**Electron affinity, minimum direct gap and ionisation energy for a set of films that contain oxygen**

This table contains calculated values of electron affinity, minimum direct gap and ionisation energy for 7 films that contain oxygen. All calculations were done in GPAW using PBEsol. All structures used here had previously been relaxed with PBE.

| crystal | crystal structure | film | electron affinity (eV) | minimum direct gap (eV) | ionisation energy (eV) |
|---|---|---|---|---|---|
| TiSiO4(100) | Cmmm | 6.3 Å | 4.8 | 3.18 | 7.8 |
| CaV2O6(010) | C2/m | 5.5 Å | 4.8 | 2.67 | 7.4 |
| TiO2(001) | P4_2/mnm | 4.5 Å | 4.1 | 1.42 | 5.5 |
| Ge2N2O(010) | Cmc2_1 | 11.7 Å | 4.9 | 1.66 | 6.6 |
| Ta2O5(010) | Pmmn | 6.6 Å | 4.0 | 2.59 | 5.7 |
| Y2Si3N4O3(100) | P-42_1m | 3.8 Å | 2.5 | 2.64 | 5.1 |
| Cs2O(11-20) | R-3m | 10.6 Å | 1.5 | 0.63 | 2.1 |

For most crystals in the table, a larger minimum direct gap corresponds to a higher ionisation energy. One exception is Y2Si3N4O3(100). Its minimum direct gap is larger than that of Ge2N2O(010) (2.64 eV against 1.66 eV), but its ionisation energy, 5.1 eV, is lower than that of Ge2N2O(010), 6.6 eV. CaV2O6(010) and Y2Si3N4O3(100) have nearly the same minimum direct gap (2.67 eV and 2.64 eV) but clearly different ionisation energies (7.4 eV and 5.1 eV).